This table covers 7 crystals of space group I-4 that contain selenium. For each, it gives the density, lattice parameter c and volume per atom. We calculated them with SOGGA in VASP.

```
crystal,density (g/cm³),c (Å),volume per atom (Å³)
Al4SeC2S,3.213,9.699,15.7
NaGa2AgSe4,4.857,10.469,25.1
In4SeC2S,5.912,10.673,20.9
Cu2ZnSnSe4,5.805,11.279,22.4
GaInCuAgSe4,5.830,11.315,23.9
CaMgGaAgSe4,4.316,11.516,26.8
In2CuAgSe4,5.870,11.785,25.4
```

- CaMgGaAgSe4 has the largest volume per atom in the table, 26.8 Å³. Al4SeC2S has the smallest, 15.7 Å³.
- The volume per atom tends to follow the lattice parameter c. When the lattice parameter c is larger, the volume per atom is mostly larger.
- Cu2ZnSnSe4 and NaGa2AgSe4 break the pattern. The lattice parameter c is 11.279 Å for Cu2ZnSnSe4 and 10.469 Å for NaGa2AgSe4. The volume per atom is 22.4 Å³ for Cu2ZnSnSe4 and 25.1 Å³ for NaGa2AgSe4, so that of Cu2ZnSnSe4 is smaller.
- A mean volume per atom of 25.3 Å³ holds for the 4 crystals that contain silver. The other crystals have a mean volume per atom of 19.7 Å³.